**Crystals of three elements, calculated Poisson's ratio, volume per atom, Debye temperature and elastic constant C44**

Calculations with Stillinger-Weber in LAMMPS 22 Jul 2025 gave the Poisson's ratio, volume per atom, Debye temperature and elastic constant C44 of 17 crystals of three elements, which are listed here.

```
crystal	structure	Poisson's ratio	volume per atom (Å³)	elastic Debye temperature (K)	C44 (GPa)
Cd2HgTe3	P3m1	0.315	33.9	169.91	16.25
ZnCd7Te8	P3m1	0.304	33.2	190.98	17.50
Hg6Te5S	P-4m2	0.349	32.1	145.21	18.73
Hg5Te3Se2	I-4m2	0.345	31.4	147.27	19.25
ZnCdTe2	P-4m2	0.316	31.1	196.62	21.34
HgZnTe2	R3m	0.341	30.9	166.40	13.70
Cd3Te2S	P3m1	0.283	30.7	219.43	22.43
Hg6Se5S	P3m1	0.338	27.6	171.27	17.68
Zn5Te4Se	I-4m2	0.324	27.2	228.38	27.58
Hg2SeS	P3m1	0.340	26.6	182.68	19.15
Hg3SeS2	P31m	0.341	26.1	189.13	20.08
Zn3Te2S	P3m1	0.329	25.5	279.93	25.58
Cd6SeS5	P-4m2	0.229	25.3	316.07	44.45
Zn2CdSe3	P3m1	0.293	24.3	267.53	24.19
ZnHg2S3	P3m1	0.350	23.2	236.93	23.48
Zn6Se5S	P3m1	0.314	22.3	284.24	28.60
Zn4SeS3	P3m1	0.347	20.6	310.46	26.73
```

Cd2HgTe3 shows the largest volume per atom, 33.9 Å³, while Zn4SeS3 shows the smallest volume per atom, 20.6 Å³. The volume per atom is mostly smaller where the Debye temperature is higher, though not in every case. The tendency does not hold for ZnCd7Te8 and HgZnTe2. The Debye temperature of ZnCd7Te8 is higher, 190.98 K against 166.40 K, but its volume per atom, 33.2 Å³, is larger than that of HgZnTe2, 30.9 Å³. The Debye temperature of ZnCd7Te8 (190.98 K) is close to that of Hg3SeS2 (189.13 K), whereas the volume per atom differs markedly, at 33.2 Å³ and 26.1 Å³.